## Elastic constant C13, elastic constant C11 and formation energy for crystals of three elements

I calculated the elastic constant C13, elastic constant C11 and formation energy of 10 crystals of three elements with PET-OMat-S, using UPET, and put the results in the table below.

| crystal | C13 (GPa) | C11 (GPa) | formation energy (eV/atom) |
|---|---|---|---|
| CoNiW4 (R-3m) | 189.91 | 298 | 0.721 |
| Al5CoNi (R3m) | 81.30 | 161 | -0.197 |
| AlCoAg2 (P3m1) | 68.79 | 153 | 0.042 |
| CrFeGe (P6_3/mmc) | 39.65 | 151 | 0.066 |
| MgSiP2 (I-42d) | 58.60 | 116 | -0.433 |
| Ag3Au2Bi (R32) | 72.71 | 97 | 0.028 |
| Au3Pd4Sn2 (P-3m1) | 78.16 | 88 | -0.046 |
| Ga2BiAs (P3m1) | 20.01 | 75 | -0.076 |
| Cd5Te4Se (R3m) | 23.21 | 58 | -0.485 |
| Li3SbSe3 (R-3) | 13.34 | 46 | -0.868 |

I see a tendency for a higher elastic constant C13 to come with a higher elastic constant C11, with a few entries that don't follow it. I'd point to Au3Pd4Sn2 and CrFeGe as one exception. The elastic constant C13 is 78.16 GPa for Au3Pd4Sn2 and 39.65 GPa for CrFeGe, while the elastic constant C11 is 88 GPa for Au3Pd4Sn2 and 151 GPa for CrFeGe, so the elastic constant C11 of Au3Pd4Sn2 is lower despite its higher elastic constant C13.